The following table holds ionisation energy and band gap of 11 films with (100) faces, as computed with PBE in GPAW.

```
crystal         crystal structure              film  ionisation energy (eV)  band gap (eV)
Al2InP3(100)               Cmc2_1             6.0 Å                     5.8          1.349
Ag3BrCl2(100)                Immm             6.0 Å                     5.5          0.673
Si2Ge(100)                   C2/m   5.9 Å, H-capped                     4.9          1.516
Na3PSe4(100)              P-42_1c            11.1 Å                     5.4          1.493
BaFe2P2O8(100)                P-1             4.0 Å                     4.8          0.864
AlBiO3(100)                  C2/m            11.8 Å                     5.9          2.472
SiGe5(100)                   Imm2   4.0 Å, H-capped                     5.0          1.878
SiGe4(100)                   C2/m  11.6 Å, H-capped                     4.6          0.870
Y2ScInN4(100)               I-4m2            12.0 Å                     3.7          1.158
CaLaAlO4(100)                I4mm             9.3 Å                     4.4          2.750
SnSiO4(100)               P-42_1m             4.5 Å                     7.9          2.540
```

SnSiO4(100) has the highest ionisation energy in the table, at 7.9 eV, and Y2ScInN4(100) the lowest, at 3.7 eV. The ionisation energy does not follow the band gap in any clear way here.